Crystals that contain tellurium: minimum direct gaps

The rows hold 11 crystals that contain tellurium. Their minimum direct gaps are calculated values, obtained with RPBE in GPAW 26.7.0. The geometries come from an earlier relaxation with rev-vdW-DF2. Mean atomic masses follow from the formulas. They are not results of the calculations.

```
crystal            minimum direct gap (eV)  mean atomic mass (u)
WMoTeSe3 (P3m1)                       0.62                   107
WMoTe4 (C2/m)                         0.95                   132
MoTe2 (R3m)                           1.09                   117
GeSnTeSe (Pm)                         0.60                    99
SiAs2TeO8 (Pm)                        2.03                    36
WMoTe4 (Cm)                           1.00                   132
GeSnBi4Te8 (C2/m)                     0.44                   146
WTe2 (R3m)                            1.12                   146
MoTe2 (P6_3/mmc)                      0.99                   117
GeBiSbTe4 (Pm)                        0.32                   131
WMoTe2Se2 (P3m1)                      1.11                   115
```

No crystal in the table exceeds SiAs2TeO8 in minimum direct gap, at 2.03 eV. None falls below GeBiSbTe4, at 0.32 eV. Across these rows, mean atomic mass and minimum direct gap vary without a clear pattern. Of the crystals, 3 contain germanium. Their mean minimum direct gap is 0.45 eV, against 1.11 eV for the others.